The density, Debye temperature and longitudinal speed of sound shown here for 15 crystals that contain strontium are calculated values. SevenNet was used, with SevenNet-0 as the method.

```
crystal,structure,density (g/cm³),elastic Debye temperature (K),longitudinal speed of sound (km/s)
SrCaTi2O6,P4/mmm,4.4,677.29,8.255
Ba2SrTi3O9,P-3m1,5.6,589.81,7.223
Sr2TiTaO6,Fm-3m,6.4,496.65,6.466
Sr2NbRuO6,P4/mmm,5.8,461.26,6.431
SrHf2PbO6,Fm-3m,8.7,436.53,5.727
Sr2SnPbO6,P4mm,6.6,381.59,5.156
Sr2TiPbO6,P4mm,6.0,365.57,4.813
BaSrIn2O5,Cm,5.8,339.82,5.071
BaSrRu2O6,Imm2,6.7,317.69,5.300
Sr3PbO4,Pm-3m,6.2,314.87,4.482
KSrFe4As4,C2/m,5.6,266.44,3.994
Sr5CaGeSnO2,Amm2,4.4,251.31,4.083
Sr2MgSb2,Cmc2_1,4.2,173.72,3.318
Sr3CaIn2Pd4,P1,6.2,165.74,3.252
SrLa3Bi2,Immm,7.2,112.08,2.684
```

A tendency can be seen for the longitudinal speed of sound to be higher in crystals whose Debye temperature is higher. Sr2TiPbO6 and BaSrRu2O6 go against this. Although the Debye temperature of Sr2TiPbO6 (365.57 K) is higher than that of BaSrRu2O6 (317.69 K), a lower longitudinal speed of sound is obtained for Sr2TiPbO6: 4.813 km/s against 5.300 km/s. Among the listed crystals, the longitudinal speed of sound is highest for SrCaTi2O6, at 8.255 km/s, and lowest for SrLa3Bi2, at 2.684 km/s.

Not all of these crystals are necessarily possible to make. Calculations of this kind cannot show this, and some of the crystals exist only on paper.